The following table gives volume per atom and density for 16 crystals of space group R-3m. The values were obtained from PET-OMat-S calculations performed with UPET. Mean atomic mass is included as a quantity fixed by the formula, independent of the calculations.

| crystal | volume per atom (Å³) | mean atomic mass (u) | density (g/cm³) |
|---|---|---|---|
| B6O | 7.4 | 12 | 2.60 |
| YAl4N5 | 9.6 | 27 | 4.60 |
| NaFeO2 | 11.0 | 28 | 4.19 |
| Li2NbCo3O8 | 9.9 | 29 | 4.92 |
| Sc2Al3Fe | 16.9 | 38 | 3.71 |
| TiPdSi4 | 16.2 | 44 | 4.56 |
| Al3Rh | 15.4 | 46 | 4.94 |
| LiY3Mg2Pd2 | 23.9 | 67 | 4.64 |
| Sr2SeS | 29.6 | 72 | 4.02 |
| Cd2AsCl | 24.7 | 84 | 5.64 |
| ZnPbS2 | 21.4 | 84 | 6.52 |
| CdSnSeS | 24.4 | 86 | 5.82 |
| Hf3NbN4 | 11.5 | 86 | 12.36 |
| YNb | 23.4 | 91 | 6.46 |
| KLaTe2 | 39.7 | 108 | 4.53 |
| Ag3Au | 17.8 | 130 | 12.11 |

The highest density in the table belongs to Hf3NbN4 (12.36 g/cm³). The lowest belongs to B6O (2.60 g/cm³). A higher density is, for the most part, accompanied by a higher mean atomic mass.

Li2NbCo3O8 and Sr2SeS run against this tendency. The density of Li2NbCo3O8 is higher (4.92 g/cm³ against 4.02 g/cm³), yet its mean atomic mass is lower (29 u against 72 u). Although the atoms of Sr2SeS are heavier, it is the less dense of the two. This follows entirely from the volume per atom, which is 29.6 Å³ for Sr2SeS against 9.9 Å³ for Li2NbCo3O8. A further exception concerns Al3Rh and KLaTe2. Al3Rh has the higher density (4.94 g/cm³ against 4.53 g/cm³), yet its mean atomic mass (46 u) is lower than that of KLaTe2 (108 u). The lower density of KLaTe2 relative to Al3Rh arises despite its heavier atoms. The explanation lies wholly in the space each atom occupies: 39.7 Å³ for KLaTe2 and 15.4 Å³ for Al3Rh. Separating the table into the 3 crystals that contain niobium and the rest gives mean values of density of 7.91 g/cm³ and 5.22 g/cm³, respectively. YAl4N5 and KLaTe2 have nearly the same density (4.60 g/cm³ and 4.53 g/cm³) but clearly different values of mean atomic mass (27 u and 108 u).

Whether all of these crystals can be made is not addressed by calculations of this type, and some of them are purely hypothetical.